Table of formation energy, mean nearest-neighbour distance and density for crystals that contain palladium

The table below gives the formation energy, mean nearest-neighbour distance and density of 8 crystals that contain palladium, calculated with PW91 in SIESTA. The mean atomic mass is simply derived from the formula and is not a calculated result.

| crystal | formation energy (eV/atom) | mean nearest-neighbour distance (Å) | mean atomic mass (u) | density (g/cm³) |
|---|---|---|---|---|
| Pd2PtIrSi2Ge2 (Pm) | -0.4654 | 2.4637 | 100 | 10.43 |
| Ag2PdSn (Pmm2) | -0.1612 | 2.8847 | 110 | 9.93 |
| Pd3PtSi2Ge2 (Pm) | -0.4550 | 2.4886 | 89 | 9.21 |
| MnCoCu5Pd (Pmm2) | 0.0409 | 2.5695 | 67 | 8.95 |
| Sr2Cd5Pd5 (P-6m2) | -0.4967 | 2.8696 | 106 | 8.12 |
| PdSi (rock salt) | -0.0838 | 2.5384 | 67 | 6.83 |
| Co2PdSi6 (Immm) | -0.3288 | 2.3581 | 44 | 5.14 |
| Cs2HgPdI5Cl (Fmm2) | -1.1123 | 2.9378 | 124 | 4.95 |

The largest mean nearest-neighbour distance belongs to Cs2HgPdI5Cl (2.9378 Å), and the smallest mean nearest-neighbour distance to Co2PdSi6 (2.3581 Å). Crystals with a larger mean nearest-neighbour distance tend, on the whole, to have a higher mean atomic mass as well. For MnCoCu5Pd and Pd2PtIrSi2Ge2 the tendency is reversed. The mean nearest-neighbour distance is 2.5695 Å for MnCoCu5Pd and 2.4637 Å for Pd2PtIrSi2Ge2, while the mean atomic mass is 67 u and 100 u, so that the mean atomic mass of MnCoCu5Pd is lower despite its larger mean nearest-neighbour distance.